### Calculated ionisation energy and electron affinity for films that contain nitrogen

Here are 12 films that contain nitrogen, each with its ionisation energy and electron affinity as calculated by r2SCAN. The calculations were run in VASP 6.6.1. These calculations start from structures that had already been relaxed, using PBEsol rather than the method applied here.

| crystal | crystal structure | film | ionisation energy (eV) | electron affinity (eV) |
|---|---|---|---|---|
| MgSiN2(010) | Pna2_1 | 12.9 Å | 5.7 | 2.18 |
| Sc4AlN5(110) | I4/mmm | 4.4 Å | 3.5 | 2.36 |
| ScAlN2(010) | Pmmn | 8.7 Å | 4.1 | 2.56 |
| AlGaPN(11-20) | P3m1 | 3.5 Å | 5.9 | 3.10 |
| Ga2PN(11-20) | P3m1 | 3.5 Å | 5.7 | 3.11 |
| Al2PN(11-20) | P3m1 | 6.9 Å | 5.5 | 3.51 |
| B2PN(11-20) | P3m1 | 7.2 Å | 5.0 | 3.77 |
| InAlN2(010) | Pna2_1 | 10.0 Å | 5.7 | 4.05 |
| AlB2PN2(100) | Imm2 | 8.0 Å | 4.3 | 4.22 |
| Ge15As2N18(0001) | – | 8 Å, As at the surface | 5.8 | 4.59 |
| AlBN2(010) | Pmn2_1 | 15.1 Å | 4.8 | 4.66 |
| RuAsN(100) | Pmn2_1 | 5.7 Å | 4.8 | 4.79 |

The largest electron affinity belongs to RuAsN(100) (4.79 eV), while MgSiN2(010) has the smallest (2.18 eV). The electron affinity does not appear to follow the ionisation energy in any clear way for this set of crystals. On average, the electron affinity is 4.22 eV for the 3 crystals that contain boron and 3.36 eV for the remaining ones.